Results for sheets that contain molybdenum: mean nearest-neighbour distance and electron affinity

Calculations with PBE+D3(BJ) in VASP have given us the mean nearest-neighbour distance and electron affinity of 10 sheets that contain molybdenum, which are set out in the table below.

```
crystal                             form  mean nearest-neighbour distance (Å)  electron affinity (eV)
V2MoSiO10                   single layer                                 1.67                   6.362
Ta2Mo2O11                   single layer                                 1.81                   5.894
ZrMo2O8                         3 layers                                 1.79                   5.670
Mo2TeS3                         2 layers                                 2.45                   4.761
NbReMo2S8                   single layer                                 2.40                   4.415
MoS2        turned 180°, S over a hollow                                 2.40                   4.129
MoTeS                       single layer                                 2.50                   3.877
WMoTe4                          3 layers                                 2.72                   3.816
MoTe2      turned 180°, Te over a hollow                                 2.72                   3.782
MoSe2                       single layer                                 2.53                   3.723
```

On the whole, crystals with a larger electron affinity tend to have a smaller mean nearest-neighbour distance, although the trend is not without exceptions. Against this trend, Mo2TeS3 combines a larger electron affinity than MoS2 (4.761 eV versus 4.129 eV) with a mean nearest-neighbour distance that is larger (2.45 Å versus 2.40 Å).